**Crystals that contain selenium and their volume per atom, density and formation energy**

We ran SevenNet-0 calculations in SevenNet for 9 crystals that contain selenium. The table shows the resulting volume per atom, density and formation energy. No calculation is needed for the mean atomic mass. The formula gives it.

```
crystal,structure,volume per atom (Å³),density (g/cm³),formation energy (eV/atom),mean atomic mass (u)
Zn2SeS,P6_3mc,21.910,4.6,-0.75,60.4
MgCd4HgSeS5,Cm,26.504,4.8,-0.67,76.2
Cd2SeS,Cm,28.060,5.0,-0.63,84.0
Cd2TeSe,Pmc2_1,33.058,5.4,-0.55,107.8
CsTaSe3,P6_3mc,33.161,5.5,-1.01,110.2
NaBiSeS,Pmn2_1,25.321,5.6,-0.62,85.8
TaNbAl2Se8,C2/m,22.242,6.0,-0.64,80.0
Zr3HfSe8,I-42m,23.776,6.3,-1.18,90.3
Hf2Te2SeS,C2/m,28.049,7.1,-1.13,120.5
```

Compare the volume per atom and mean atomic mass columns. Mostly, where the volume per atom is larger, the mean atomic mass is higher too. Compare MgCd4HgSeS5 (volume per atom 26.504 Å³, mean atomic mass 76.2 u) with Zr3HfSe8 (volume per atom 23.776 Å³, mean atomic mass 90.3 u). MgCd4HgSeS5 has the larger volume per atom, yet the lower mean atomic mass. Similar volume per atom does not mean similar mean atomic mass. Cd2SeS has 28.060 Å³ and Hf2Te2SeS has 28.049 Å³. But the mean atomic mass is 84.0 u for Cd2SeS and 120.5 u for Hf2Te2SeS.